# Volume per atom and net spin moment per atom outside the frozen 4f shells across crystals of space group Cm

Using VASP 6.6.1 with PBE, the volume per atom and net spin moment per atom outside the frozen 4f shells were calculated for 11 crystals of space group Cm, and the results are collected below.

```
crystal       volume per atom (Å³)  net moment per atom, without frozen 4f (μB)
SmErTa2Co22                  12.61                                        1.122
SmErFe17C2                   12.62                                        1.696
SmErTi2Fe22                  13.02                                        1.624
Sm2Fe15Co2                   13.67                                        2.028
Sm3Fe9SiGe9                  15.46                                        0.712
PrMn5Ga7                     15.56                                        0.000
Tm4FeSeS6                    21.31                                        0.000
Ho4MnS7                      21.71                                        0.000
Pr2Mn3Sb4S12                 22.43                                        0.238
Ho14Mg6CoRh3                 25.86                                        0.000
Pr7Ga3Co2                    26.04                                        0.000
```

A mean net spin moment per atom outside the frozen 4f shells of 1.436 μB is found for the 5 entries that contain samarium, as against 0.040 μB for the others. In general, the net spin moment per atom outside the frozen 4f shells is smaller where the volume per atom is larger, although the trend is not strict. The tendency does not hold for Sm2Fe15Co2 and SmErTa2Co22. Although Sm2Fe15Co2 has a larger volume per atom (13.67 Å³, against 12.61 Å³ for SmErTa2Co22), its net spin moment per atom outside the frozen 4f shells of 2.028 μB is larger than the 1.122 μB of SmErTa2Co22.